## Lattice parameter a and elastic constant C11 of crystals of space group I4/m that contain platinum

Each of the 7 crystals of space group I4/m that contain platinum in the table was calculated with EAM using LAMMPS 22 Jul 2025, and the columns give their lattice parameter a and elastic constant C11.

```
crystal    a (Å)  C11 (GPa)
Ni2CuPt12  6.067     354.67
CoNi2Pt12  6.070     362.63
Co2NiPt12  6.072     369.49
AlPt4      6.194     322.53
TaPt4      6.242     263.14
Pt4W       6.251     266.38
Al4Pt      6.263     194.00
```

On the whole, the elastic constant C11 is lower where the lattice parameter a is larger. Co2NiPt12 and Ni2CuPt12 go against this trend. Co2NiPt12 has the larger lattice parameter a of the two (6.072 Å against 6.067 Å), yet its elastic constant C11, 369.49 GPa, is higher than that of Ni2CuPt12, 354.67 GPa.

If we separate the 3 crystals that contain nickel from the others, their mean elastic constant C11 is 362.26 GPa against 261.51 GPa. The highest elastic constant C11 in the table belongs to Co2NiPt12 (369.49 GPa), the lowest to Al4Pt (194.00 GPa).